## Computed change in volume per atom, distance to the site's neighbours and maximum gap near the Fermi level for point defects in crystals that contain oxygen

Each of the 7 point defects in crystals that contain oxygen below appears with its change in volume per atom, distance to the site's neighbours and maximum gap near the Fermi level. The values come from calculations with r2SCAN in GPAW.

```
crystal,crystal structure,defect,change in volume (%),mean distance to neighbours (Å),max. gap near the Fermi level (eV)
ZnO,wurtzite,5.56% Al,0.0,1.799,1.290
Cu2O,Pn-3m,12.5% N,-0.5,1.806,0.758
BaSrZr2O6,Imm2,8.33% F,1.0,2.213,4.108
ScAl2InO6,P-3m1,"Cl-doped, cell of 40 atoms",4.2,2.243,3.196
HfO2,rutile,25% F,4.7,2.293,3.615
ZnCdO2,R3m,"Cl-doped, cell of 28 atoms",3.7,2.527,0.374
KBrO3,R3m,25% Ba,-3.9,2.945,3.313
```

Knowing the change in volume per atom of a crystal here tells little about its maximum gap near the Fermi level. Cl-doped ZnCdO2 has the smallest maximum gap near the Fermi level of the set and BaSrZr2O6 with 8.33% F the largest, with 0.374 eV and 4.108 eV.